A table of defect formation energy and density of states near the Fermi level for nitrogen vacancies

For this table we took 14 nitrogen vacancies and ran PBEsol calculations in Quantum ESPRESSO to get their defect formation energy and density of states near the Fermi level.

| crystal | crystal structure | defect | defect formation energy (eV) | DOS within 0.4 eV of the Fermi level (states/eV per atom) |
|---|---|---|---|---|
| MoN | WC type | N vacancy, cell of 35 atoms | 0.452 | 0.47 |
| AlGaAsN | P3m1 | N vacancy, cell of 35 atoms | 1.244 | 0.20 |
| WN | P6_3/mmc | N vacancy, cell of 31 atoms | 1.352 | 0.35 |
| Ta2W2MoN5 | P3m1 | N vacancy (site 4 of 5), cell of 39 atoms | 2.040 | 0.38 |
| TaWMoN3 | Pmn2_1 | N vacancy (next to 2 Mo, 3 Ta and 1 W), cell of 23 atoms | 2.122 | 0.40 |
| TiMo3N4 | P6_3/mmc | N vacancy (next to 6 Mo), cell of 31 atoms | 2.189 | 0.44 |
| ScV4N5 | P4/mmm | N vacancy (4-fold site), cell of 29 atoms | 3.345 | 0.57 |
| Zr2Hf2C3N | R-3m | N vacancy, cell of 31 atoms | 3.503 | 0.19 |
| TiWN2 | P-3m1 | N vacancy, cell of 35 atoms | 3.572 | 0.36 |
| Zr3HfNbN5 | Cm | N vacancy (next to 1 Hf and 5 Zr), cell of 29 atoms | 3.595 | 0.36 |
| Nb6CN2 | P-3m1 | N vacancy, cell of 35 atoms | 3.682 | 0.54 |
| TaN | NiAs type | N vacancy, cell of 35 atoms | 4.060 | 0.34 |
| Nb2WCN2 | P3m1 | N vacancy (next to 6 Nb), cell of 23 atoms | 4.639 | 0.32 |
| Hf4Al2CN | P-3m1 | N vacancy, cell of 31 atoms | 4.887 | 0.44 |

For density of states near the Fermi level, the range ran from 0.19 states/eV per atom for the N vacancy in Zr2Hf2C3N up to 0.57 states/eV per atom for the N vacancy in ScV4N5. Between density of states near the Fermi level and defect formation energy we found no clear relation in this table.